# A table of formation energy, band gap and mean nearest-neighbour distance for crystals of space group Pmm2 that contain oxygen

The table below collects the formation energy, band gap and mean nearest-neighbour distance of 9 crystals of space group Pmm2 that contain oxygen, all of them calculated with WC in SIESTA.

```
crystal     formation energy (eV/atom)  band gap (eV)  mean nearest-neighbour distance (Å)
Sr2TaBiO6                      -2.6309            1.7                               2.0915
SrZr2SnO6                      -3.1038            2.9                               2.1342
TiWO5                          -2.5080            0.0                               1.8366
HfWO5                          -2.6569            0.2                               1.8938
ZrSnPb2O6                      -2.0316            2.5                               2.1267
ReMoO6                         -1.8510            0.0                               1.8609
ZrTi2Pb3O9                     -2.5265            2.1                               2.0409
W3MoO12                        -2.2381            0.2                               1.8277
BaZr2SnO6                      -3.1191            2.9                               2.1648
```

Averaged over the 4 crystals that contain zirconium, the band gap comes to 2.6 eV, compared with 0.4 eV for the remainder. The mean nearest-neighbour distance broadly follows the band gap, so that crystals whose band gap is larger tend to have a mean nearest-neighbour distance that is larger too. The tendency does not hold everywhere. Compared with ReMoO6, W3MoO12 has the larger band gap (0.2 eV against 0.0 eV) but a mean nearest-neighbour distance that is smaller, 1.8277 Å against 1.8609 Å.